**Point defects in crystals that contain cobalt: calculated density of states near the Fermi level and maximum atomic spin moment**

Using Quantum ESPRESSO at the WC level, we calculated the density of states near the Fermi level and maximum atomic spin moment of 6 point defects in crystals that contain cobalt. The results are tabulated below. Structural relaxation was carried out separately, using PBEsol, before the properties were calculated.

<table>
<tr><th>crystal</th><th>crystal structure</th><th>defect</th><th>DOS within 0.4 eV of the Fermi level (states/eV per atom)</th><th>max. spin moment of an atom (μB)</th></tr>
<tr><td>Fe3Co2Ni7</td><td>Pmm2</td><td>14.3% Pt</td><td>0.815</td><td>2.90</td></tr>
<tr><td>Fe3Co</td><td>P4/mmm</td><td>25% Mn</td><td>0.841</td><td>2.44</td></tr>
<tr><td>Fe6CoPt</td><td>P4/mmm</td><td>16.7% Mn</td><td>0.934</td><td>2.69</td></tr>
<tr><td>Fe2CoPt</td><td>P-6m2</td><td>25% Al</td><td>1.120</td><td>2.60</td></tr>
<tr><td>Co4WMo</td><td>F-43m</td><td>25% Mn</td><td>1.282</td><td>1.62</td></tr>
<tr><td>TaCo4W</td><td>P-6m2</td><td>12.5% Fe</td><td>1.344</td><td>1.34</td></tr>
</table>

As a rule, though not in every case, the density of states near the Fermi level is lower where the maximum atomic spin moment is larger. The tendency does not hold for Fe6CoPt with 16.7% Mn and Fe3Co with 25% Mn. The maximum atomic spin moment is 2.69 μB for Fe6CoPt with 16.7% Mn and 2.44 μB for Fe3Co with 25% Mn, while the density of states near the Fermi level is 0.934 states/eV per atom and 0.841 states/eV per atom respectively, so the density of states near the Fermi level of Fe6CoPt with 16.7% Mn is higher. TaCo4W with 12.5% Fe tops the table for density of states near the Fermi level with 1.344 states/eV per atom, while Fe3Co2Ni7 with 14.3% Pt comes last with 0.815 states/eV per atom.